Set out below are the Young's modulus, effective electron mass, elastic constant C11 and elastic constant C44 of 10 crystals that contain niobium. Every value was calculated with GPAW, using PBEsol.

<table>
<tr><th>crystal</th><th>structure</th><th>Young's modulus (GPa)</th><th>electron mass (mₑ)</th><th>C11 (GPa)</th><th>C44 (GPa)</th></tr>
<tr><td>K2NbSbO6</td><td>Fm-3m</td><td>293.5</td><td>0.35</td><td>386.76</td><td>100</td></tr>
<tr><td>NbCoSi</td><td>half-Heusler</td><td>292.4</td><td>0.21</td><td>364.59</td><td>115</td></tr>
<tr><td>Ca2NbAlO6</td><td>Fm-3m</td><td>272.5</td><td>0.79</td><td>341.98</td><td>103</td></tr>
<tr><td>NbFeAs</td><td>half-Heusler</td><td>266.1</td><td>0.29</td><td>353.53</td><td>100</td></tr>
<tr><td>K2NbBiO6</td><td>Fm-3m</td><td>242.7</td><td>0.26</td><td>338.43</td><td>77</td></tr>
<tr><td>KBaNbPbO6</td><td>F-43m</td><td>210.4</td><td>0.29</td><td>282.31</td><td>73</td></tr>
<tr><td>LuNbO4</td><td>I4_1/amd</td><td>104.5</td><td>0.97</td><td>248.75</td><td>19</td></tr>
<tr><td>NbCu3S4</td><td>P-43m</td><td>69.2</td><td>1.20</td><td>105.66</td><td>20</td></tr>
<tr><td>LiNbS3</td><td>R-3</td><td>60.9</td><td>0.84</td><td>88.07</td><td>21</td></tr>
<tr><td>Li3NbTe4</td><td>P-43m</td><td>7.5</td><td>1.24</td><td>20.27</td><td>1</td></tr>
</table>

The extremes of elastic constant C11 are found in K2NbSbO6 (386.76 GPa) and Li3NbTe4 (20.27 GPa). Taken as a whole, the table shows the elastic constant C11 increasing with the Young's modulus, albeit not in every case.

Compare Ca2NbAlO6 with NbFeAs: the Young's modulus is higher for Ca2NbAlO6 (272.5 GPa, against 266.1 GPa), whereas the elastic constant C11 is lower (341.98 GPa, against 353.53 GPa). A mean elastic constant C11 of 319.65 GPa is found for the 5 crystals that contain oxygen, and one of 186.42 GPa for the remaining crystals.